Listed in the table are the band gap, lattice parameter a and density of 8 crystals of space group P-43m that contain tellurium, computed with LDA using the VASP code. Do not mistake the mean atomic mass for a computed property, because it comes straight from the formula of each crystal.

| crystal | band gap (eV) | a (Å) | mean atomic mass (u) | density (g/cm³) |
|---|---|---|---|---|
| Na2Ca3Te4 | 2.8 | 7.04 | 75.2 | 3.225 |
| Pb4Te3Se | 0.2 | 7.03 | 161.3 | 6.178 |
| CdHg3Te4 | 0.0 | 6.45 | 153.1 | 7.586 |
| ZnHg3Te4 | 0.0 | 6.34 | 147.2 | 7.675 |
| Mg3ZnTe4 | 1.9 | 6.29 | 81.1 | 4.328 |
| Cd4Te3S | 0.5 | 6.26 | 108.1 | 5.854 |
| Cd4TeS3 | 0.6 | 5.94 | 84.2 | 5.348 |
| MgBe3Te4 | 1.9 | 5.79 | 70.2 | 4.816 |

If you sort the table by band gap, you will find that a larger band gap generally means a lower density. It helps to split the table in two. Of the crystals, 3 contain cadmium, and their mean band gap is 0.4 eV, whereas the other crystals have a mean of 1.4 eV.